Minimum optical phonon frequency, maximum zone-centre phonon frequency without LO shift and formation energy across crystals of space group Imm2

We calculated the minimum optical phonon frequency, maximum zone-centre phonon frequency without LO shift and formation energy of 12 crystals of space group Imm2 with LDA, using GPAW, and collect the values below.

```
crystal     min. optical phonon at Γ (cm⁻¹)  max. phonon at Γ, no LO shift (cm⁻¹)  formation energy (eV/atom)
TaNbP2                                  166                                405.71                      −1.091
Nb2AsP                                  162                                383.21                      −0.946
AlCuPt                                  125                                290.56                      −0.609
Al3AsP2                                 107                                438.37                      −0.560
AlGa2As2P                                77                                425.73                      −0.397
AlNiCu                                  186                                319.91                      −0.372
In3AsP2                                  58                                331.12                      −0.221
In3As2P                                  53                                315.27                      −0.216
AlIn2SbAs2                               46                                334.40                      −0.202
TaNbSb2                                 108                                245.83                      −0.142
In3Sb2P                                  41                                310.25                      −0.117
Si2Ge3Sn                                 63                                408.58                       0.043
```

- The table shows a tendency for the minimum optical phonon frequency to drop as the formation energy rises.
- AlNiCu and AlCuPt go against this tendency. AlNiCu has the higher formation energy (−0.372 eV/atom against −0.609 eV/atom), yet its minimum optical phonon frequency, 186 cm⁻¹, is higher than that of AlCuPt, 125 cm⁻¹.
- Of all entries, Si2Ge3Sn has the highest formation energy, 0.043 eV/atom, and TaNbP2 the lowest, −1.091 eV/atom.
- Among the 3 crystals that contain niobium, the formation energy averages −0.726 eV/atom. Outside this group the average is −0.295 eV/atom.